**Effective electron mass and lattice parameter b of crystals of space group C2/m that contain oxygen**

Calculations with PBEsol in the unnamed plane-wave code gave the effective electron mass and lattice parameter b listed here for 10 crystals of space group C2/m that contain oxygen.

\begin{tabular}{lrr}
\hline
crystal & electron mass (mₑ) & b (Å) \\
\hline
ScAlIn2O6 & 0.30 & 5.4551 \\
ScAlGa2O6 & 0.34 & 5.3548 \\
Lu2ScAlO6 & 0.55 & 5.3514 \\
Pb2SO5 & 0.57 & 5.6647 \\
Pb2TeO5 & 0.61 & 5.8376 \\
La2ScInO6 & 0.86 & 5.7336 \\
Y2ScAlO6 & 0.93 & 5.3699 \\
La2ScAlO6 & 0.95 & 5.4962 \\
La2ScGaO6 & 1.05 & 5.5600 \\
ThZr2O6 & 1.49 & 3.9311 \\
\hline
\end{tabular}

The largest effective electron mass in the table belongs to ThZr2O6, at 1.49 mₑ, and the smallest to ScAlIn2O6, at 0.30 mₑ. Within this table, the lattice parameter b does not follow the effective electron mass in any clear way. Replacing one element with the next of its group changes the effective electron mass without a steady direction: La2ScAlO6 0.95 mₑ, La2ScGaO6 1.05 mₑ, La2ScInO6 0.86 mₑ.